## Band gaps of crystals of space group P-3m1 that contain oxygen

The table covers 11 crystals of space group P-3m1 that contain oxygen. Its columns give the band gaps, as calculated with r2SCAN in GPAW. The crystal structures had been relaxed with rev-vdW-DF2 before these calculations. Unlike the other values, the mean atomic mass follows directly from the formula.

\begin{tabular}{lrr}
\hline
crystal & band gap (eV) & mean atomic mass (u) \\
\hline
V2Ge2O5 & 0.00 & 36.3 \\
Ge2Sb2O5 & 0.00 & 52.1 \\
Ga2Cd2O5 & 1.19 & 49.4 \\
WMoO4 & 0.48 & 57.3 \\
Y2Ge2O5 & 0.78 & 44.8 \\
Ge2As2O5 & 0.00 & 41.7 \\
Ga2Ge2O5 & 0.81 & 40.5 \\
Ge2Bi2O5 & 0.00 & 71.5 \\
In2Ge2O5 & 0.52 & 50.5 \\
NiO2 & 1.18 & 30.2 \\
CoH2O2 & 0.00 & 18.6 \\
\hline
\end{tabular}

Knowing the band gap of a crystal in this table says little about its mean atomic mass.